The table lists mean nearest-neighbour distances for 9 crystals of two elements, calculated with TM in VASP 6.6.1. Only the mean atomic mass is not a calculated quantity, as it is set by the formula.

```
crystal,structure,mean nearest-neighbour distance (Å),mean atomic mass (u)
CaH2,fluorite,2.33,14.03
SiC,zinc blende,1.88,20.05
ScB2,P6/mmm,2.05,22.19
TiS,WC type,2.47,39.96
ZrN,rock salt,2.29,52.62
ZnSe,rock salt,2.64,72.18
TiIn,Pmma,2.90,81.34
TaCo2,cubic Laves,2.49,99.61
Ag12W,Im-3,2.78,113.71
```

Where the mean atomic mass is higher, the mean nearest-neighbour distance is usually larger too. This does not hold for ScB2 and CaH2. Although ScB2 has the higher mean atomic mass (22.19 u against 14.03 u), its mean nearest-neighbour distance of 2.05 Å is smaller than the 2.33 Å of CaH2.